## Table: ionisation energy, minimum direct gap and electron affinity of films with (11-20) faces

The table lists ionisation energy, minimum direct gap and electron affinity for 13 films with (11-20) faces, calculated with PBEsol in VASP 6.6.1.

```
crystal	crystal structure	film	ionisation energy (eV)	minimum direct gap (eV)	electron affinity (eV)
Sc5Al3B2N10(11-20)	–	8 Å, B at the surface	3.730	0.959	3.076
BaTlSiH(11-20)	P3m1	9.0 Å	3.779	0.676	3.333
In4BiSbP2(11-20)	–	9 Å, Bi at the surface	4.599	0.866	3.733
Ga3InC3(11-20)	P-6m2	3.4 Å	4.669	0.690	4.235
SiSn(11-20)	P3m1	6.4 Å, H-capped	4.711	1.395	3.316
CdHg4Te5(11-20)	R3m	4.6 Å	5.081	1.404	3.677
InAs(11-20)	wurtzite	8.6 Å	5.120	1.083	4.043
Hg5Si2Ge3S5(11-20)	–	9 Å, Si at the surface	5.184	0.912	4.666
CdTe(11-20)	wurtzite	13.8 Å	5.330	1.363	3.966
Al2In3As2P3(11-20)	R3m	4.1 Å	5.540	1.961	3.709
Li2Ga2SeS3(11-20)	–	8 Å, Se at the surface	5.996	1.935	4.061
MgZn2CdS4(11-20)	P3m1	7.8 Å	6.139	2.449	3.695
NaTaO3(11-20)	R3c	11.0 Å	6.542	2.999	3.542
```

The minimum direct gap and the ionisation energy tend to rise together, with some exceptions. Not every pair follows this. For Sc5Al3B2N10(11-20) the minimum direct gap is 0.959 eV, for Ga3InC3(11-20) it is 0.690 eV, yet the ionisation energy of Sc5Al3B2N10(11-20), at 3.730 eV, is lower than the 4.669 eV of Ga3InC3(11-20).